Calculated surface energy, ionisation energy, electron affinity and band gap for 17 films with (11-20) faces that contain oxygen (PBE, Quantum ESPRESSO 7.5).

| crystal | crystal structure | film | surface energy (J/m²) | ionisation energy (eV) | electron affinity (eV) | band gap (eV) |
|---|---|---|---|---|---|---|
| MgScGaO4(11-20) | R3m | 6.7 Å | 1.1 | 5.9 | 2.8 | 3.125 |
| LiTaO3(11-20) | R3c | 7.8 Å | 1.3 | 7.0 | 3.9 | 3.102 |
| NaYO2(11-20) | R-3m | 6.8 Å | 1.3 | 4.2 | 1.6 | 2.590 |
| Li2TaSbO6(11-20) | R-3 | 5.2 Å | 0.9 | 6.6 | 4.1 | 2.537 |
| La2LuYO6(11-20) | P3m1 | 5.7 Å | 1.0 | 3.9 | 1.4 | 2.505 |
| LaAgO2(11-20) | R-3m | 7.7 Å | 0.6 | 4.3 | 1.8 | 2.459 |
| SnPbO2(11-20) | R3m | 3.8 Å | −0.1 | 4.6 | 2.4 | 2.117 |
| ScGaIn2O6(11-20) | P-6m2 | 3.4 Å | 0.8 | 6.3 | 4.2 | 2.079 |
| ZnGeO3(11-20) | R3c | 5.1 Å | 0.9 | 6.8 | 5.3 | 1.433 |
| AlInHgO4(11-20) | R3m | 8.4 Å | 0.6 | 6.3 | 5.1 | 1.175 |
| ZnSnO3(11-20) | R3c | 5.4 Å | 1.1 | 6.8 | 5.6 | 1.166 |
| MgZnCdO3(11-20) | P3m1 | 4.7 Å | 1.2 | 5.4 | 4.3 | 1.116 |
| Zn3CdO4(11-20) | P3m1 | 6.7 Å | 0.7 | 5.9 | 4.8 | 1.112 |
| BaSrO2(11-20) | R-3m | 5.7 Å | 1.1 | 2.6 | 1.7 | 0.908 |
| SrHfCO(11-20) | R3m | 5.2 Å | 1.6 | 2.9 | 2.5 | 0.377 |
| LiNbO2(11-20) | P6_3/mmc | 7.3 Å | 2.1 | 3.1 | 2.7 | 0.371 |
| AlInCu2O4(11-20) | P-3m1 | 7.8 Å | 0.7 | 4.5 | 4.2 | 0.286 |

Between the surface energy and the ionisation energy there is no clear connection in this set. Range of surface energy: from −0.1 J/m² for SnPbO2(11-20) up to 2.1 J/m² for LiNbO2(11-20). For the 3 entries that contain lithium, the mean surface energy comes to 1.4 J/m², against 0.9 J/m² for the others.